Point defects in crystals that contain nickel: calculated density of states near the Fermi level and maximum atomic spin moment

Here are the density of states near the Fermi level and maximum atomic spin moment I calculated for 10 point defects in crystals that contain nickel, using LDA as implemented in CP2K. The geometries come from an earlier relaxation with PBE, not from these calculations.

| crystal | crystal structure | defect | DOS within 0.4 eV of the Fermi level (states/eV per atom) | max. spin moment of an atom (μB) |
|---|---|---|---|---|
| NiAgO2 | R-3m | 25% Ge | 0.6 | 0.0 |
| InNi3Bi | P-6m2 | Ni-on-In antisite, cell of 30 atoms | 0.9 | 0.0 |
| CrNiAs | P-62m | Pb-doped, cell of 27 atoms | 1.5 | 0.0 |
| NiMoSi | half-Heusler | As-doped, cell of 24 atoms | 1.5 | 0.0 |
| CrNiTe2 | P-3m1 | 16.7% Sb | 1.4 | 0.0 |
| VNiSi | P-62m | 16.7% Sb | 1.0 | 0.7 |
| Zn5Ni4Ag | P4/mmm | 25% Fe | 0.5 | 2.5 |
| MnNiP | P-62m | Mn-on-Ni antisite, cell of 27 atoms | 0.6 | 2.8 |
| Fe3CoNi8 | Cmmm | Ni vacancy (site 2 of 3), cell of 23 atoms | 0.8 | 3.1 |
| MnNiCu2As2 | P2_1/m | 12.5% Sb | 0.5 | 3.8 |

The density of states near the Fermi level and the maximum atomic spin moment broadly run against each other here, so that a higher density of states near the Fermi level usually comes with a smaller maximum atomic spin moment. VNiSi with 16.7% Sb and NiAgO2 with 25% Ge go against the trend. With a density of states near the Fermi level of 1.0 states/eV per atom, VNiSi with 16.7% Sb lies above NiAgO2 with 25% Ge at 0.6 states/eV per atom, while its maximum atomic spin moment is larger, at 0.7 μB against 0.0 μB. The Ni vacancy in Fe3CoNi8 and Zn5Ni4Ag with 25% Fe go against it too, since the Ni vacancy in Fe3CoNi8 has the higher density of states near the Fermi level (0.8 states/eV per atom against 0.5 states/eV per atom) and yet its maximum atomic spin moment is larger than that of Zn5Ni4Ag with 25% Fe (3.1 μB against 2.5 μB).